The table lists gap between filled and empty levels and maximum atomic spin moment for 8 point defects in crystals that contain gallium, calculated with PBE in GPAW 26.7.0.

| crystal | crystal structure | defect | gap between filled and empty levels (eV) | max. spin moment of an atom (μB) |
|---|---|---|---|---|
| GaBAs2 | R3m | Ga-on-As antisite (next to 1 B), cell of 28 atoms | 0.000 | 0.009 |
| GaInSb2 | P-4m2 | In vacancy, cell of 31 atoms | 0.000 | 0.057 |
| Al3Ga2InTe6 | – | Ga vacancy, sheet, cell of 35 atoms | 0.056 | 0.086 |
| GaIn4As5 | R3m | In vacancy (site 3 of 4), cell of 29 atoms | 0.000 | 0.097 |
| GaSe | – | 5.56% As, sheet | 0.091 | 0.156 |
| CsGaS2 | C2/c | Cs interstitial, cell of 33 atoms | 0.302 | 0.201 |
| Ga4GeS8 | C2/m | As-doped, cell of 39 atoms | 0.247 | 0.245 |
| ScGaO3 | R3c | 16.7% N | 0.506 | 0.281 |

Crystals with a larger maximum atomic spin moment tend to have a larger gap between filled and empty levels as well. Not every pair follows the rule. The maximum atomic spin moment of the In vacancy in GaIn4As5 is larger than that of the Ga vacancy in Al3Ga2InTe6, 0.097 μB against 0.086 μB, yet its gap between filled and empty levels, 0.000 eV, is smaller than that of the Ga vacancy in Al3Ga2InTe6, 0.056 eV. The mean gap between filled and empty levels is 0.019 eV for the 3 crystals that contain indium and 0.229 eV for all others.